This report covers 6 crystals of 5 elements. Their maximum zone-centre phonon frequency without LO shift, formation energy and mean nearest-neighbour distance were obtained from PET-OMat-S calculations carried out in UPET and are given in the following table.

| crystal | max. phonon at Γ, no LO shift (cm⁻¹) | formation energy (eV/atom) | mean nearest-neighbour distance (Å) |
|---|---|---|---|
| InCdAgSiSe4 (I-4) | 208.2 | −0.26 | 2.66 |
| Cs2ScInBrCl5 (I4mm) | 266.9 | −1.98 | 2.86 |
| Zn2Be2Te2SeS (P3m1) | 489.2 | −0.47 | 2.40 |
| Sc2AlIn2BN6 (Cm) | 826.6 | −0.85 | 1.86 |
| SiGe3SnPbN8 (Pm) | 866.0 | 0.08 | 1.86 |
| ScIn4BAs5N (P3m1) | 997.9 | −0.08 | 2.39 |

Of the crystals in the table, ScIn4BAs5N has the highest maximum zone-centre phonon frequency without LO shift, at 997.9 cm⁻¹, and InCdAgSiSe4 the lowest, at 208.2 cm⁻¹. A larger mean nearest-neighbour distance is, for the most part, accompanied by a lower maximum zone-centre phonon frequency without LO shift. One departure from the trend concerns ScIn4BAs5N and Sc2AlIn2BN6. With a mean nearest-neighbour distance of 2.39 Å, ScIn4BAs5N lies above Sc2AlIn2BN6 at 1.86 Å, but its maximum zone-centre phonon frequency without LO shift, 997.9 cm⁻¹, is higher than that of Sc2AlIn2BN6, 826.6 cm⁻¹. For Zn2Be2Te2SeS and ScIn4BAs5N, the mean nearest-neighbour distances agree closely, at 2.40 Å and 2.39 Å, whereas the maximum zone-centre phonon frequencies without LO shift, 489.2 cm⁻¹ and 997.9 cm⁻¹, are clearly distinct. A distinction can be drawn between the 3 crystals that contain nitrogen, with a mean maximum zone-centre phonon frequency without LO shift of 896.8 cm⁻¹, and the rest, with 321.4 cm⁻¹.